Calculated values (LDA, VASP) of the density of states near the Fermi level, density, formation energy and lattice parameter a are listed for 6 crystals with the fluorite structure that contain silicon.

| crystal | DOS within 0.2 eV of the Fermi level (states/eV per atom) | density (g/cm³) | formation energy (eV/atom) | a (Å) |
|---|---|---|---|---|
| WSi2 | 0.7 | 8.10 | 0.48 | 5.816 |
| RuSi2 | 0.7 | 5.92 | -0.29 | 5.608 |
| CoSi2 | 0.3 | 5.18 | -0.62 | 5.286 |
| NiSi2 | 0.3 | 4.95 | -0.46 | 5.361 |
| HfSi2 | 0.8 | 6.71 | 0.20 | 6.147 |
| ThSi2 | 0.7 | 6.38 | 0.21 | 6.696 |

WSi2 has the highest formation energy in the table, 0.48 eV/atom, and CoSi2 the lowest, -0.62 eV/atom. In most cases, the crystal with the higher density also has the higher formation energy. An exception: the density of CoSi2 is higher than that of NiSi2 (5.18 g/cm³ against 4.95 g/cm³), but its formation energy is lower (-0.62 eV/atom against -0.46 eV/atom).